Computed product of resistivity and mean free path and density of states near the Fermi level for a set of crystals that contain indium

The table lists the product of resistivity and mean free path and density of states near the Fermi level of 7 crystals that contain indium, calculated with PBEsol in the unnamed plane-wave code. Unlike the other columns, the mean atomic mass was derived from the chemical formula rather than from the calculations.

```
crystal  structure  mean atomic mass (u)  resistivity × mean free path (×10⁻¹⁶ Ω m²)  DOS within 0.2 eV of the Fermi level (states/eV per atom)
InCu5        P-62m                    72                                        8.45                                                        0.3
InAu2       I4/mmm                   170                                        9.13                                                        0.3
InPd5        P-62m                   108                                       10.03                                                        0.8
InAg5        P-62m                   109                                       10.69                                                        0.3
Ca3InO       Pm-3m                    50                                       15.62                                                        0.7
Ba3InO       Pm-3m                   109                                       15.95                                                        0.9
Sr3InO       Pm-3m                    79                                       21.95                                                        1.0
```

Of the crystals in the table, Sr3InO had the largest product of resistivity and mean free path (21.95 ×10⁻¹⁶ Ω m²) and InCu5 the smallest product of resistivity and mean free path (8.45 ×10⁻¹⁶ Ω m²). A tendency was seen for the density of states near the Fermi level to be higher in crystals with a larger product of resistivity and mean free path.

An exception was InAg5, whose product of resistivity and mean free path of 10.69 ×10⁻¹⁶ Ω m² exceeded the 10.03 ×10⁻¹⁶ Ω m² of InPd5, while its density of states near the Fermi level of 0.3 states/eV per atom was lower than the 0.8 states/eV per atom of InPd5. For the 3 crystals that contain oxygen, the product of resistivity and mean free path averaged 17.84 ×10⁻¹⁶ Ω m². The other crystals averaged 9.57 ×10⁻¹⁶ Ω m².